### Calculated lattice parameter c, effective hole mass and Poisson's ratio of crystals of space group P31m that contain tellurium

For 7 crystals of space group P31m that contain tellurium, the lattice parameter c, effective hole mass and Poisson's ratio were calculated with PBEsol. The program used was the unnamed code. The table below shows the results.

```
crystal,c (Å),hole mass (mₑ),Poisson's ratio
Li2Al3AgTe6,7.425,0.36,0.351
Be5CdTe6,6.674,0.33,0.254
Mg3ZnCd2Te6,7.394,0.28,0.349
Mg3Zn2CdTe6,7.343,0.28,0.342
Mg2ZnCd3Te6,7.394,0.27,0.347
MgZn2Cd3Te6,7.350,0.23,0.337
Zn5CdTe6,7.119,0.21,0.306
```

The lattice parameter c is largest for Li2Al3AgTe6, at 7.425 Å, and smallest for Be5CdTe6, at 6.674 Å. In general, the Poisson's ratio is higher where the lattice parameter c is larger, although there are exceptions.

MgZn2Cd3Te6 and Mg3Zn2CdTe6 do not follow this tendency. MgZn2Cd3Te6 has the larger lattice parameter c (7.350 Å against 7.343 Å), but its Poisson's ratio is lower (0.337 against 0.342). The mean lattice parameter c is 7.370 Å for the 4 crystals that contain magnesium and 7.073 Å for the crystals that do not.